**A table of density and electronic permittivity for crystals that contain bromine**

Here we have calculated the density and electronic permittivity for 11 crystals that contain bromine, using PBE+D3(BJ) as the method and VASP as the program, and collected the results in a table.

```
crystal	structure	density (g/cm³)	electronic relative permittivity
Mg2Br3Cl	Cm	3.5	3.285
BiSbBr2O2	Imma	7.1	6.951
ScAgBr4	P2/m	4.6	4.570
BiBrO	P4/nmm	8.1	6.738
BiSbBr6	R3	4.9	5.146
Ca2BrCl3	P3m1	2.6	2.907
CsBr	CsCl type	4.4	3.038
Bi4Br3ClO4	I4mm	8.0	6.580
Pb2I3Br	P3m1	6.0	5.828
MgCdI2Br2	Pmm2	4.3	3.763
RbBr	CsCl type	4.0	2.910
```

As a rule of thumb for this table, a higher electronic permittivity mostly comes with a higher density, even if not every pair of crystals follows it. The comparison of Mg2Br3Cl with CsBr goes against the trend. Although Mg2Br3Cl has the higher electronic permittivity of the two, 3.285 rather than 3.038, its density is lower: 3.5 g/cm³ against 4.4 g/cm³.